Crystals of space group Pmma: calculated density and bulk modulus

The following table gives calculated density and bulk modulus for 20 crystals of space group Pmma. The calculations used PBEsol and were carried out in the unnamed code.

| crystal | density (g/cm³) | bulk modulus (GPa) |
|---|---|---|
| SrCa | 2.29 | 15 |
| Li2ZnAl | 3.02 | 49 |
| SiGe | 3.93 | 81 |
| Sr6GeSnO2 | 4.84 | 50 |
| VCrB4 | 5.35 | 280 |
| SrCaGe2O6 | 5.71 | 186 |
| TiCu | 6.77 | 141 |
| ZrTaV4 | 8.63 | 175 |
| TaNbP2 | 8.87 | 194 |
| TaVB4 | 9.04 | 306 |
| AlCuPd2 | 9.37 | 179 |
| VWB4 | 9.37 | 320 |
| In3Ru2Pb | 9.77 | 107 |
| InTlBi2 | 10.46 | 46 |
| ZrTaN2 | 11.29 | 309 |
| TaNbN2 | 12.01 | 353 |
| TaMoN2 | 12.47 | 367 |
| TaNbPd2 | 12.51 | 217 |
| RuW | 16.27 | 326 |
| IrW | 21.22 | 363 |

The highest density in the table belongs to IrW, and the lowest density belongs to SrCa. In most rows, a higher density is paired with a higher bulk modulus. Treat this as a tendency, not a rule. InTlBi2 and VCrB4 go against this tendency. The density of InTlBi2 (10.46 g/cm³) is higher than that of VCrB4 (5.35 g/cm³), yet its bulk modulus (46 GPa) is lower than the bulk modulus of VCrB4 (280 GPa). The 3 crystals that contain tungsten have a mean density of 15.62 g/cm³. The others average 8.02 g/cm³.